**Calculated elastic constant C44 and bulk modulus of crystals of space group P-62m**

Below are 14 crystals of space group P-62m. Their elastic constant C44 and bulk modulus were calculated with r2SCAN. The program was the unnamed code. The mean atomic mass was not calculated. It is taken from the formula.

```
crystal	C44 (GPa)	mean atomic mass (u)	bulk modulus (GPa)
TaN	202.64	97	327
Ta2VN3	192.57	76	325
Ta2WN3	162.64	98	335
TaW2N3	145.42	98	386
TaC	134.67	96	273
TaMo2N3	129.23	69	362
Fe6Ge2C	114.73	55	190
Fe6Ge2B	110.13	55	179
Zr12MnNiTe4	74.10	95	120
YAgSi	71.30	75	94
YAgGe	65.20	90	91
YMgAg	20.20	74	53
BaCl2	17.80	69	37
Mg3ZnIn2	9.35	61	47
```

The elastic constant C44 ranges from 9.35 GPa for Mg3ZnIn2 to 202.64 GPa for TaN. Crystals with a higher elastic constant C44 mostly have a higher bulk modulus as well. Compare TaN with TaW2N3. TaN has an elastic constant C44 of 202.64 GPa, TaW2N3 one of 145.42 GPa. Still, TaN has a lower bulk modulus, with 327 GPa against 386 GPa.